Results for films that contain copper: electron affinity and ionisation energy

Entries: 10 films that contain copper. Columns: electron affinity and ionisation energy, as calculated with PBE in Quantum ESPRESSO.

| crystal | crystal structure | film | electron affinity (eV) | ionisation energy (eV) |
|---|---|---|---|---|
| Li2CuO2(010) | Immm | 3.7 Å | 2.823 | 3.07 |
| BaGaCuP2(100) | I-4m2 | 4.0 Å | 3.372 | 3.84 |
| CuBiSeO(100) | P4/nmm | 4.0 Å | 3.485 | 3.89 |
| InCu3O2(0001) | R-3m | 6.5 Å | 3.815 | 4.71 |
| AlIn2Cu3O6(010) | C2/m | 14.4 Å | 3.875 | 4.15 |
| GaCuSeS(010) | Cc | 7.8 Å | 4.082 | 5.23 |
| CuSbS2(010) | Pnma | 9.6 Å | 4.309 | 5.02 |
| Cu2O(111) | Pn-3m | 5.0 Å | 4.475 | 5.24 |
| CuInS2(11-20) | P3m1 | 5.9 Å | 4.576 | 5.03 |
| AlCuTe2(110) | I-42d | 6.5 Å | 4.841 | 5.12 |

Of all entries, Cu2O(111) has the highest ionisation energy at 5.24 eV, while Li2CuO2(010) has the lowest at 3.07 eV. In most cases a higher ionisation energy comes with a larger electron affinity. GaCuSeS(010) and CuInS2(11-20) run against this: GaCuSeS(010) has the higher ionisation energy (5.23 eV against 5.03 eV), yet its electron affinity is smaller, 4.082 eV against 4.576 eV. AlCuTe2(110) and Cu2O(111) give one more exception. Although the ionisation energy of Cu2O(111) is higher (5.24 eV compared with 5.12 eV), the electron affinity of Cu2O(111) is smaller: 4.475 eV compared with 4.841 eV for AlCuTe2(110). Crystals that contain sulfur, 3 in all, show a mean ionisation energy of 5.09 eV. For the others the mean is 4.29 eV.